The table below lists 13 crystals that contain iridium. For each crystal it gives the volume per atom and formation energy. All values were calculated with SevenNet-0 in SevenNet 0.13.0.

```
crystal              volume per atom (Å³)  formation energy (eV/atom)
Al2CoIr (P4/mmm)                   12.664                       −0.80
PdPt2IrSi4 (Pm)                    15.152                       −0.66
Pt2Ir2Si3Ge (Pm)                   15.586                       −0.66
IrSi (P2_13)                       13.695                       −0.63
NbAlCoIr (P4mm)                    13.889                       −0.60
LiIr6P4 (P-6m2)                    14.358                       −0.50
CoIrRu2Si8 (R-3m)                  14.521                       −0.43
NiPd2IrGe2 (P-4m2)                 14.923                       −0.42
Ir2P (antifluorite)                14.597                       −0.41
IrRu3 (Pmm2)                       14.134                       −0.04
Co3Ir (Cmc2_1)                     11.710                        0.04
Co3Ir (R-3m)                       12.183                        0.06
Au2PtIr (P-6m2)                    16.348                        0.22
```

Sorting the crystals by volume per atom does not sort them by formation energy. No clear link between the two appears here.